### Point defects in crystals that contain mercury and their calculated distance to the site's neighbours and change in volume per atom

For 13 point defects in crystals that contain mercury, the table gives the distance to the site's neighbours and change in volume per atom. These are calculated values, obtained with PBEsol in SIESTA 5.4.2.

\begin{tabular}{lrrrr}
\hline
crystal & crystal structure & defect & mean distance to neighbours (Å) & change in volume (\%) \\
\hline
HgTe & zinc blende & Zr-doped, cell of 32 atoms & 2.816 & 0.6 \\
Li4HgP2 & R-3m & Mn-doped, cell of 28 atoms & 2.591 & -2.3 \\
CdHg6Te5Se2 & R3m & 6.67\% Sb & 2.724 & -0.3 \\
ZnHgS2 & Cm & 11.1\% Al & 2.304 & -0.6 \\
Hg4Te3Se & P-43m & 16.7\% Sb & 2.736 & -0.6 \\
Zn3HgTe2S2 & P3m1 & 25\% Cl & 2.530 & 3.7 \\
ZnHgSeS & R3m & 14.3\% Au, +3\% biaxial strain in the (0001) plane & 2.567 & -0.5 \\
Cd3HgS4 & Amm2 & Ag-doped, cell of 32 atoms & 2.475 & -0.8 \\
ZnHg3Te4 & P-4m2 & 8.33\% Cu & 2.580 & -2.3 \\
MgHg4Te5 & I-4m2 & 10\% Sb & 2.769 & -0.5 \\
MgHgF4 & Cmmm & O-doped, −0.8\% biaxial strain in the (100) plane, cell of 24 atoms & 2.091 & 0.5 \\
CdHgSeS & R3m & 14.3\% Cu & 2.351 & -3.0 \\
GaCuHg2S4 & I-4 & 25\% Ag & 2.492 & -1.7 \\
\hline
\end{tabular}

The change in volume per atom is largest for Zn3HgTe2S2 with 25% Cl, at 3.7 %, and smallest for CdHgSeS with 14.3% Cu, at −3.0 %. We find no clear connection between the change in volume per atom and the distance to the site's neighbours of these crystals.